Crystals that contain tin: formation energy, volume per atom and minimum direct gap

This table lists the formation energy, volume per atom and minimum direct gap of 12 crystals that contain tin, as calculated with r2SCAN in VASP 6.6.1.

| crystal | formation energy (eV/atom) | volume per atom (Å³) | minimum direct gap (eV) |
|---|---|---|---|
| Sn3TeSeS (P3m1) | -0.346 | 28.4 | 0.303 |
| ZnSnS2 (P-4m2) | -0.450 | 25.6 | 1.355 |
| Sn2Pb3Se4S (R3m) | -0.565 | 28.0 | 0.221 |
| SnPb3S4 (Cmmm) | -0.602 | 26.2 | 0.152 |
| SnPb7Se4S4 (Cmmm) | -0.649 | 27.6 | 0.197 |
| Tl2GeSnCl6 (Pm) | -1.104 | 30.2 | 3.410 |
| SnO2 (Fddd) | -1.389 | 23.0 | 2.659 |
| CsSnIBrCl (P4/mmm) | -1.403 | 41.0 | 0.403 |
| LiAlSn2O6 (Pmm2) | -1.970 | 12.1 | 1.365 |
| RbSn2P3O12 (R-3) | -2.338 | 13.4 | 4.557 |
| Ca2SnO4 (I4/mmm) | -2.618 | 13.8 | 4.101 |
| La2TiSnO6 (R-3) | -3.064 | 14.4 | 1.394 |

Minimum direct gap ranges from 0.152 eV for SnPb3S4 to 4.557 eV for RbSn2P3O12. Crystals with a larger minimum direct gap mostly have a lower formation energy. Sn3TeSeS and SnPb3S4 go against this tendency. The minimum direct gap of Sn3TeSeS is larger (0.303 eV against 0.152 eV), but its formation energy is higher (-0.346 eV/atom against -0.602 eV/atom). ZnSnS2 and SnPb7Se4S4 also run against the trend. With 1.355 eV against 0.197 eV, ZnSnS2 has the larger minimum direct gap, but its formation energy of -0.450 eV/atom is higher than the -0.649 eV/atom found for SnPb7Se4S4. ZnSnS2 and LiAlSn2O6 have nearly the same minimum direct gap (1.355 eV and 1.365 eV) but clearly different formation energy, -0.450 eV/atom against -1.970 eV/atom. Minimum direct gap averages 0.446 eV among the 5 crystals that contain sulfur and 2.556 eV among the others.